Using VASP at the LDA level, we calculated the net spin moment per atom and density of states near the Fermi level of 15 films that contain iron. The values are listed below. Each crystal structure was first relaxed with PBE, and the calculations were then performed on the relaxed structures.

\begin{tabular}{lrrrr}
\hline
crystal & crystal structure & film & net moment per atom (μB) & DOS within 0.2 eV of the Fermi level (states/eV per atom) \\
\hline
FeHSe2(010) & Pnnm & 5.9 Å & 0.484 & 0.911 \\
MnFeO2(001) & I4\_1/amd & 8.9 Å & 2.096 & 0.737 \\
FeB(001) & Pnma & 8.0 Å & 0.790 & 0.758 \\
Fe2CoPt(010) & Immm & 8.5 Å & 1.934 & 1.129 \\
AlFe3(110) & Fm-3m & 6.1 Å & 1.656 & 1.105 \\
FeGe(001) & P2\_13 & 7.0 Å & 0.830 & 0.996 \\
Cr3Fe2B5(001) & – & 7 Å, Fe at the surface & 0.343 & 0.727 \\
MnFeTe2(10-10) & P-3m1 & 14.4 Å & 1.218 & 0.842 \\
SrFe2BiAs(101) & – & 8 Å, Bi at the surface & 0.746 & 0.986 \\
FeCoPd2(110) & Pmmm & 8.8 Å & 1.384 & 1.113 \\
TiFe2Mo(110) & P4/mmm & 8.3 Å & 0.105 & 1.194 \\
FeBC(10-10) & P6\_3mc & 9.4 Å & 0.796 & 0.632 \\
FeCoB2(010) & Pmc2\_1 & 11.8 Å & 0.346 & 0.841 \\
CrFeTe2(010) & Imm2 & 5.7 Å & 1.684 & 0.862 \\
Fe3Co(010) & Cmmm & 6.0 Å & 2.399 & 1.046 \\
\hline
\end{tabular}

In this table there is no clear relation between the net spin moment per atom and the density of states near the Fermi level. AlFe3(110) and CrFeTe2(010) have nearly the same net spin moment per atom (1.656 μB and 1.684 μB), but clearly different values of density of states near the Fermi level: 1.105 states/eV per atom and 0.862 states/eV per atom.